## Point defects in crystals that contain indium: distance to the site's neighbours and change in volume per atom

The values of distance to the site's neighbours and change in volume per atom in the table come from PBEsol calculations in VASP on 12 point defects in crystals that contain indium.

| crystal | crystal structure | defect | mean distance to neighbours (Å) | change in volume (%) |
|---|---|---|---|---|
| GaInN2 | R3m | 25% S | 2.502 | 13.45 |
| Sc3AlInN5 | I4mm | 20% C | 2.307 | 2.42 |
| AlGa2InAs4 | P3m1 | 12.5% Sn | 2.650 | 1.94 |
| Al2Ga2InN5 | Cm | 10% C | 1.982 | 1.51 |
| Sc3InN4 | Pm-3m | 12.5% C | 2.280 | 1.18 |
| In5As2P3 | Imm2 | Sn-doped, cell of 30 atoms | 2.622 | 1.13 |
| InAuSn2 | P4mm | 25% Ag | 2.989 | -0.14 |
| GaIn2Sb2As | P3m1 | Se-doped, cell of 24 atoms | 2.710 | -0.44 |
| InAs | zinc blende | 6.25% Nb | 2.528 | -0.53 |
| AlInSbAs | P3m1 | Cd-doped, cell of 36 atoms | 2.650 | -0.76 |
| Ga2InBP4 | Pmm2 | 25% Zn | 2.299 | -1.01 |
| Al4InSb5 | R3m | S-doped, cell of 30 atoms | 2.509 | -1.60 |

We find no clear link between the change in volume per atom and the distance to the site's neighbours in this set. The 4 crystals that contain nitrogen have a mean distance to the site's neighbours of 2.268 Å, the others one of 2.620 Å. Of all entries, InAuSn2 with 25% Ag has the largest distance to the site's neighbours, at 2.989 Å, and Al2Ga2InN5 with 10% C has the smallest, at 1.982 Å.